For 9 sheets that contain selenium, the mean nearest-neighbour distance and maximum atomic spin moment were calculated with LDA, using SIESTA 5.4.2, and are listed in the table.

| crystal | form | mean nearest-neighbour distance (Å) | max. spin moment of an atom (μB) |
|---|---|---|---|
| FeBi2Se4 | 2 layers | 2.75 | 3.4 |
| Cr2TeSe2 | turned 180°, Te over Se | 2.54 | 3.1 |
| NbCrSe4 | single layer | 2.50 | 2.5 |
| CrCoTeSe | single layer | 2.38 | 1.8 |
| HfVSe4 | single layer | 2.54 | 1.2 |
| YMoSe3 | 2 layers | 2.53 | 0.9 |
| IrMoSe4 | single layer | 2.53 | 0.7 |
| V2TeSeS2 | single layer | 2.40 | 0.6 |
| NiSe | single layer | 2.35 | 0.5 |

Among these crystals, FeBi2Se4 has the largest maximum atomic spin moment (3.4 μB) and NiSe the smallest (0.5 μB). Crystals with a larger mean nearest-neighbour distance tend to have a larger maximum atomic spin moment as well. The trend does not hold for IrMoSe4 and CrCoTeSe. Although IrMoSe4 has a larger mean nearest-neighbour distance (2.53 Å versus 2.38 Å), its maximum atomic spin moment is smaller, at 0.7 μB compared with 1.8 μB.